Table of maximum atomic spin moments for crystals that contain europium

We calculate the maximum atomic spin moments of 11 crystals that contain europium. We use LDA and run the calculations in FLEUR. The table below shows the results. The geometries are those relaxed with PBEsol, not with the method used for the values. Mean atomic mass is a property of the formula. It is not an output of the calculations.

```
crystal                    max. spin moment of an atom (μB)  mean atomic mass (u)
EuTl2 (P6_3/mmc)                                       6.79                186.91
SrEuTl4 (P-6m2)                                        6.80                176.18
EuTe (rock salt)                                       6.76                139.78
EuCd (R-3m)                                            6.84                132.19
EuSe (rock salt)                                       6.73                115.47
Eu2Rh4Si3As (Amm2)                                     6.59                 87.47
Eu2Al3In (R-3m)                                        6.70                 83.28
Eu2ZnAl3 (R-3m)                                        6.68                 75.04
LaEuO3 (P3m1)                                          6.09                 67.77
EuNbO3 (cubic perovskite)                              6.74                 58.57
EuAl4 (I4/mmm)                                         6.70                 51.98
```

EuCd has the largest maximum atomic spin moment in the table, at 6.84 μB. LaEuO3 has the smallest, at 6.09 μB. The maximum atomic spin moment and the mean atomic mass tend to rise together. A larger maximum atomic spin moment usually goes with a higher mean atomic mass.

An exception is EuNbO3 against Eu2Rh4Si3As. Its maximum atomic spin moment is larger (6.74 μB against 6.59 μB), yet its mean atomic mass is lower (58.57 u against 87.47 u). Another exception comes from EuCd and EuTl2. The maximum atomic spin moment of EuCd is 6.84 μB, and that of EuTl2 is 6.79 μB. So EuCd has the larger maximum atomic spin moment. Still, its mean atomic mass of 132.19 u is lower than the 186.91 u of EuTl2. The maximum atomic spin moment of EuSe is 6.73 μB. The maximum atomic spin moment of EuNbO3 is 6.74 μB, nearly the same. Yet the mean atomic mass is 115.47 u for EuSe and 58.57 u for EuNbO3.